### Calculated maximum shift of a host atom, outward shift of the neighbours and defect formation energy for point defects in crystals that contain molybdenum

For 8 point defects in crystals that contain molybdenum, the maximum shift of a host atom, outward shift of the neighbours and defect formation energy were calculated with SevenNet-l3i5 using SevenNet. The results are collected in the following table.

```
crystal   crystal structure                                                                         defect  max. shift of a host atom (Å)  mean outward shift of neighbours (Å)  defect formation energy (eV)
NiMoP2                P-3m1  Ni-on-Mo antisite, +0.8% biaxial strain in the (0001) plane, cell of 36 atoms                          0.272                                -0.173                          0.15
AlWMo2              Heusler                                            Mo-on-Al antisite, cell of 32 atoms                          0.016                                -0.004                          0.11
W2Mo3N5               P-6m2                               W-on-Mo antisite (site 1 of 2), cell of 40 atoms                          0.074                                -0.010                          0.47
WMo3                 P4/mmm                              W-on-Mo antisite (next to 8 Mo), cell of 32 atoms                          0.010                                 0.010                          0.10
CrW2MoN4                 Cm                                      W vacancy (site 2 of 2), cell of 23 atoms                          0.727                                 0.065                         -0.29
TiNi4Mo               F-43m                                            Mo-on-Ti antisite, cell of 24 atoms                          0.120                                -0.015                          0.92
AlMo3                 Pm-3n                                                   Al vacancy, cell of 31 atoms                          0.063                                -0.062                          2.37
MoN                  P6_3mc                                      N vacancy (site 2 of 2), cell of 31 atoms                          0.193                                -0.106                          1.90
```

Among the entries, the W vacancy in CrW2MoN4 has the largest outward shift of the neighbours, at 0.065 Å, and the Ni-on-Mo antisite in NiMoP2 has the smallest outward shift of the neighbours, at -0.173 Å. The outward shift of the neighbours and the defect formation energy show a broad tendency to run in opposite directions. Crystals with a larger outward shift of the neighbours mostly have a lower defect formation energy. Against this tendency, the Mo-on-Ti antisite in TiNi4Mo has a larger outward shift of the neighbours than the Ni-on-Mo antisite in NiMoP2 (-0.015 Å and -0.173 Å) but a higher defect formation energy (0.92 eV and 0.15 eV). A comparison of group means shows that the 4 crystals that contain tungsten average 0.015 Å in outward shift of the neighbours, and the others -0.089 Å.